Table: work function and density of states near the Fermi level for films with (001) faces

I calculated the work function and density of states near the Fermi level of 11 films with (001) faces with PBEsol in SIESTA. The results are in the table. The geometries come from a prior relaxation with PBE.

| crystal | crystal structure | film | work function (eV) | DOS within 0.2 eV of the Fermi level (states/eV per atom) |
|---|---|---|---|---|
| SrCaSi2(001) | – | 8 Å, Sr at the surface | 2.30 | 0.470 |
| CaLaSi2(001) | – | 8 Å, La at the surface | 2.32 | 0.464 |
| SrSi(001) | Cmcm | 6.1 Å | 2.44 | 1.063 |
| ZrTi2N3(001) | Immm | 13.9 Å | 3.22 | 0.378 |
| LuTiN2(001) | – | 10 Å, Ti at the surface | 3.25 | 0.308 |
| ScSb(001) | rock salt | 8.8 Å | 4.07 | 0.179 |
| Ni2Cu3(001) | Immm | 19.0 Å | 4.10 | 1.047 |
| MnSi(001) | P2_13 | 6.8 Å | 4.20 | 0.611 |
| Al4Ni3(001) | C2/m | 4.6 Å | 4.21 | 0.584 |
| AlCo2Cu2(001) | I4/mmm | 7.3 Å | 4.41 | 1.244 |
| AlPt(001) | P2_13 | 9.8 Å | 4.50 | 0.289 |

The density of states near the Fermi level ranges from 0.179 states/eV per atom for ScSb(001) to 1.244 states/eV per atom for AlCo2Cu2(001). I see no clear link between the work function and the density of states near the Fermi level here. ScSb(001) and Ni2Cu3(001) show that a similar work function need not mean a similar density of states near the Fermi level: 4.07 eV and 4.10 eV, but 0.179 states/eV per atom and 1.047 states/eV per atom.